# Table of birefringence and band gap for crystals of space group P321

The table below lists the birefringence and band gap of 8 crystals of space group P321, as calculated with PBEsol in VASP.

| crystal | birefringence, extraordinary less ordinary index | band gap (eV) |
|---|---|---|
| CaH12Br2O6 | -0.0516 | 4.152 |
| SnSiO4 | -0.0454 | 2.231 |
| Cs3Sb2Cl9 | -0.0214 | 2.160 |
| Rb3Sb2Cl9 | -0.0079 | 2.228 |
| HfTiO4 | -0.0039 | 3.549 |
| Cs3Bi2Cl9 | 0.0011 | 2.999 |
| K3Sb2Cl9 | 0.0024 | 2.317 |
| TiGeO4 | 0.0130 | 3.743 |

The birefringence ranged from -0.0516 for CaH12Br2O6 to 0.0130 for TiGeO4. The values did not reveal any clear connection between the band gap and the birefringence. Although their band gap was almost identical, 2.231 eV for SnSiO4 and 2.228 eV for Rb3Sb2Cl9, the two differed clearly in birefringence, with -0.0454 against -0.0079. The series K3Sb2Cl9 0.0024, Rb3Sb2Cl9 -0.0079, Cs3Sb2Cl9 -0.0214 differed only in one element, taken from successive rows of the same group, and showed a drop in birefringence at each step.

As is usual for PBEsol, the calculated band gaps were expected to be smaller than measured values.